Results for crystals that contain arsenic: Debye temperature, density, longitudinal speed of sound and volume per atom

Below are 20 crystals that contain arsenic. For each, the Debye temperature, density, longitudinal speed of sound and volume per atom were calculated. The calculations used PET-OMat-S in UPET.

```
crystal         structure  elastic Debye temperature (K)  density (g/cm³)  longitudinal speed of sound (km/s)  volume per atom (Å³)
Mg2Hg2GePb3As8         C2                         184.96              6.1                               3.324                29.606
AlIn3BiAs3           Amm2                         210.82              5.5                               3.652                30.403
Cd2GeSnAs4             P1                         207.78              5.3                               3.678                28.283
Rb2KAsF6            Fm-3m                         230.55              3.4                               3.765                19.757
In6SbAs5               Cm                         222.11              5.3                               3.794                30.788
Al3In5Sb6As2           Pm                         223.68              5.0                               3.853                32.164
Ga3InSb3As           Amm2                         236.52              5.3                               3.867                29.921
In6As5P                Cm                         245.20              5.2                               4.046                29.112
SrRhAs           P6_3/mmc                         236.36              6.2                               4.046                23.792
HfNbAs4                Cm                         315.35              8.2                               4.506                19.354
GaIn3As2N2           Fmm2                         286.83              5.9                               4.510                20.760
Rh4SnAs              R-3m                         265.30              9.7                               4.737                17.211
Mg6SbAs3             R-3m                         325.58              3.2                               5.000                25.254
TaAsP                C2/m                         370.15              9.1                               5.040                17.403
Al4Sb2AsP            Fmm2                         343.44              3.7                               5.366                25.855
CrMoAs4              P2/m                         375.82              6.8                               5.382                18.347
MgVAsP              P-3m1                         380.77              4.4                               5.612                17.005
Al8As5P3             Amm2                         426.36              3.2                               6.367                22.490
Al2BAsN4               Pm                         596.70              4.2                               7.886                 9.755
B3AsP2               Pmm2                         849.69              3.8                               9.281                12.467
```

B3AsP2 has the highest Debye temperature in the table, at 849.69 K. Mg2Hg2GePb3As8 has the lowest, at 184.96 K. The Debye temperature tends to follow the longitudinal speed of sound. It is mostly higher where the longitudinal speed of sound is higher. Rh4SnAs is an exception. Its longitudinal speed of sound is higher than that of HfNbAs4, 4.737 km/s against 4.506 km/s. Yet its Debye temperature is lower, 265.30 K against 315.35 K. 6 crystals in the table contain phosphorus. Their mean Debye temperature is 435.94 K. The others average 279.88 K.